### Table of Poisson's ratio, linear thermal expansion coefficient at 300 K, heat capacity at 300 K and Debye temperature for crystals of space group Cmmm

The table below lists 10 crystals of space group Cmmm with their Poisson's ratio, linear thermal expansion coefficient at 300 K, heat capacity at 300 K and Debye temperature, all calculated with PET-OMAD-S in UPET 0.3.1.

```
crystal	Poisson's ratio	linear thermal expansion at 300 K (×10⁻⁶/K)	isobaric heat capacity at 300 K (J/(K·mol of atoms))	elastic Debye temperature (K)
Si3SnO8	0.2420	5	15.8	889
WMo	0.3305	5	23.7	357
TaMo3	0.3459	5	23.6	345
TaMo	0.3719	6	23.9	276
ScZrCo4Si4	0.2568	8	21.4	568
ScHfCo4Si4	0.2634	8	21.4	519
Al4RuOs	0.2378	8	22.0	513
ScAlGa2N4	0.2379	11	19.6	760
Al3Ag	0.3472	19	24.2	331
Li5Mg3	0.2729	34	23.4	394
```

The heat capacity at 300 K and the Debye temperature tend to move in opposite directions in this table. An exception to this is WMo compared with TaMo3. Its heat capacity at 300 K is higher (23.7 J/(K·mol of atoms) against 23.6 J/(K·mol of atoms)), and still its Debye temperature (357 K) is higher than that of TaMo3 (345 K).

Of all entries, Al3Ag has the highest heat capacity at 300 K (24.2 J/(K·mol of atoms)), while the heat capacity at 300 K of Si3SnO8 is lowest (15.8 J/(K·mol of atoms)). For the 3 crystals that contain silicon, the mean heat capacity at 300 K comes to 19.5 J/(K·mol of atoms), compared with 22.9 J/(K·mol of atoms) for all other entries.